Table: density, formation energy and mean nearest-neighbour distance of crystals that contain indium

This table collects calculated density, formation energy and mean nearest-neighbour distance for 11 crystals that contain indium. The calculations used r2SCAN and were carried out in GPAW 26.7.0. The mean atomic mass is computed from the formula and is not an output of the calculations.

| crystal | mean atomic mass (u) | density (g/cm³) | formation energy (eV/atom) | mean nearest-neighbour distance (Å) |
|---|---|---|---|---|
| In3SbP2 (P3m1) | 88.03 | 5.12 | -0.29 | 2.595 |
| In5As3P2 (Imm2) | 86.08 | 5.25 | -0.39 | 2.588 |
| AlGaIn2Se4 (I222) | 80.28 | 5.11 | -0.42 | 2.661 |
| ZnIn2Se4 (Aem2) | 87.27 | 5.31 | -0.75 | 2.522 |
| In2Ag3Sn (P4/mmm) | 111.99 | 8.93 | 0.06 | 3.046 |
| Nb6AlIn (Pm-3) | 87.40 | 8.05 | -0.15 | 2.626 |
| Y6ScInN8 (P2/m) | 50.33 | 5.99 | -1.73 | 2.387 |
| LiInSn (half-Heusler) | 80.16 | 5.26 | -0.30 | 2.910 |
| AlGa2InSb4 (P-42m) | 96.04 | 5.26 | -0.24 | 2.686 |
| AlIn5As3P3 (Cm) | 76.56 | 4.89 | -0.42 | 2.531 |
| Cs2InAgF6 (Fm-3m) | 60.25 | 5.39 | -2.63 | 2.346 |

The formation energy mostly increases along with the mean nearest-neighbour distance, with some exceptions. The tendency does not hold for LiInSn and Nb6AlIn. Although LiInSn has a larger mean nearest-neighbour distance (2.910 Å against 2.626 Å), its formation energy is lower (-0.30 eV/atom against -0.15 eV/atom). The largest and smallest values of mean nearest-neighbour distance are found for In2Ag3Sn (3.046 Å) and Cs2InAgF6 (2.346 Å) respectively.